The calculations used RPBE+D3 in VASP and cover 7 crystals of four elements. For each, the table gives the density, mean nearest-neighbour distance, band gap and effective electron mass.

| crystal | structure | density (g/cm³) | mean nearest-neighbour distance (Å) | band gap (eV) | electron mass (mₑ) |
|---|---|---|---|---|---|
| KLiH2Se2 | P-4m2 | 2.499 | 2.03 | 2.33 | 0.39 |
| Ag3Bi2SbS6 | P-3m1 | 6.585 | 2.80 | 0.30 | 0.24 |
| AlGaIn2O6 | P-6m2 | 6.018 | 1.99 | 1.69 | 0.23 |
| MgZn2CdS4 | Pm | 3.778 | 2.38 | 2.10 | 0.20 |
| BiSbTe2Se | R3m | 6.846 | 3.00 | 0.48 | 0.16 |
| Mg2Zn4Te3Se3 | P3m1 | 4.740 | 2.55 | 0.80 | 0.15 |
| MgZn2CdTe4 | Pm | 5.085 | 2.71 | 1.13 | 0.11 |

There is a tendency for the mean nearest-neighbour distance to be smaller where the band gap is larger. The tendency does not hold for KLiH2Se2 and AlGaIn2O6. Although KLiH2Se2 has a larger band gap, 2.33 eV compared with 1.69 eV, its mean nearest-neighbour distance of 2.03 Å is larger than the 1.99 Å of AlGaIn2O6. Of all crystals listed, BiSbTe2Se has the largest mean nearest-neighbour distance (3.00 Å), while AlGaIn2O6 has the smallest mean nearest-neighbour distance (1.99 Å).